Films that contain boron: calculated surface energy and mean nearest-neighbour distance

In the table, calculated values of the surface energy and mean nearest-neighbour distance are given for 10 films that contain boron. The calculations were performed with UPET at the PET-OMat-S+D3(BJ) level.

| crystal | crystal structure | film | surface energy (J/m²) | mean nearest-neighbour distance (Å) |
|---|---|---|---|---|
| Al2BAs3(010) | Imm2 | 5.7 Å | 1.2 | 2.2530 |
| Ga2BAs3(11-20) | P3m1 | 5.8 Å | 0.7 | 2.2521 |
| InBSbP(11-20) | P3m1 | 7.8 Å | 0.7 | 2.1597 |
| BAs(110) | zinc blende | 20.4 Å | 1.9 | 2.0537 |
| AlB2AsP2(010) | Imm2 | 6.9 Å | 1.3 | 2.0479 |
| AlB3As2P2(010) | Cm | 6.8 Å | 1.2 | 2.0253 |
| B6As(10-11) | R-3m | 9.7 Å | 3.0 | 1.7637 |
| AlBPN(11-20) | P3m1 | 4.7 Å | 1.7 | 1.6871 |
| B5P3N2(010) | Imm2 | 7.4 Å | 2.3 | 1.6841 |
| AlGaB2N4(010) | Cm | 4.2 Å | 1.8 | 1.5753 |

The surface energy and the mean nearest-neighbour distance are found to change in opposite directions in most cases. B6As(10-11) goes against this: its surface energy is higher than that of AlGaB2N4(010) (3.0 J/m² against 1.8 J/m²), yet its mean nearest-neighbour distance is larger (1.7637 Å against 1.5753 Å).